## Calculated Poisson's ratio, elastic constant C12, transverse speed of sound and mean nearest-neighbour distance for crystals of four elements

The table lists the Poisson's ratio, elastic constant C12, transverse speed of sound and mean nearest-neighbour distance of 12 crystals of four elements, calculated with PET-OMat-S in UPET.

| crystal | structure | Poisson's ratio | C12 (GPa) | transverse speed of sound (km/s) | mean nearest-neighbour distance (Å) |
|---|---|---|---|---|---|
| Cs2ZrNi3F12 | R-3m | 0.2575 | 32 | 2.476 | 2.1237 |
| TiNbPb2O6 | P4/mmm | 0.3108 | 110 | 3.030 | 2.1600 |
| InAuPdSb | P3m1 | 0.3979 | 71 | 1.311 | 2.7840 |
| Y2Sc2InN5 | R-3m | 0.2352 | 102 | 4.348 | 2.3381 |
| Al4Ir2Ru2Mo | P3m1 | 0.4161 | 147 | 1.816 | 2.5093 |
| CuHgSeS | P3m1 | 0.3948 | 48 | 1.391 | 2.4162 |
| TiCrAlC | P-3m1 | 0.1947 | 62 | 4.866 | 2.1948 |
| HfAlSiC | R3m | 0.3442 | 83 | 2.651 | 2.3161 |
| Al3Ga2InP6 | P3m1 | 0.2569 | 49 | 3.609 | 2.3997 |
| CrMoCN | P3m1 | 0.2335 | 133 | 5.042 | 2.0909 |
| MnFe2Ni5Pd4 | P4mm | 0.2338 | 80 | 2.887 | 2.5661 |
| FeRhBiAs | P3m1 | 0.3170 | 44 | 1.732 | 2.5715 |

As a rule, a higher transverse speed of sound goes with a smaller mean nearest-neighbour distance in this table. Compare Y2Sc2InN5 and Cs2ZrNi3F12: the transverse speed of sound is 4.348 km/s against 2.476 km/s, the mean nearest-neighbour distance 2.3381 Å against 2.1237 Å, so Y2Sc2InN5 combines a higher transverse speed of sound with a mean nearest-neighbour distance that is larger. The mean nearest-neighbour distance is largest for InAuPdSb (2.7840 Å) and smallest for CrMoCN (2.0909 Å).